**Young's modulus and elastic constant C13 for a set of crystals that contain tungsten**

For 11 crystals that contain tungsten, the Young's modulus and elastic constant C13 were calculated with PET-OMAD-S, using UPET, and are collected in the table that follows.

| crystal | Young's modulus (GPa) | C13 (GPa) |
|---|---|---|
| ZrCu2WO6 (R-3) | 192.66 | 156.60 |
| HfWCN (P3m1) | 431.13 | 154.82 |
| ScTi6W (P-6m2) | 107.24 | 86.49 |
| Al10WMo (P312) | 233.02 | 75.54 |
| WO2 (rutile) | 348.30 | 166.65 |
| Ta3Al2W3 (R32) | 240.42 | 154.45 |
| WMoS6 (P4/mmm) | 90.09 | 36.92 |
| Ta4VWC6 (P3m1) | 409.58 | 234.80 |
| NbWO4 (I-4m2) | 194.02 | 35.38 |
| WPbSe4 (I4_1/a) | 26.58 | 29.51 |
| WSiAs (P4/nmm) | 197.86 | 133.44 |

In most cases, the crystals whose Young's modulus is higher are also those whose elastic constant C13 is higher. The tendency does not hold in every case. Compare Al10WMo and ZrCu2WO6: the former has the higher Young's modulus (233.02 GPa against 192.66 GPa), but its elastic constant C13 is lower (75.54 GPa against 156.60 GPa). HfWCN and WO2 provide another counterexample. With 431.13 GPa against 348.30 GPa, HfWCN has the higher Young's modulus of the two, but its elastic constant C13, 154.82 GPa, is lower than the value of 166.65 GPa for WO2. The Young's modulus ranges from 26.58 GPa for WPbSe4 to 431.13 GPa for HfWCN. With Young's moduli of 194.02 GPa and 197.86 GPa, NbWO4 and WSiAs are almost alike in this respect, yet the elastic constant C13 is 35.38 GPa for the one and 133.44 GPa for the other.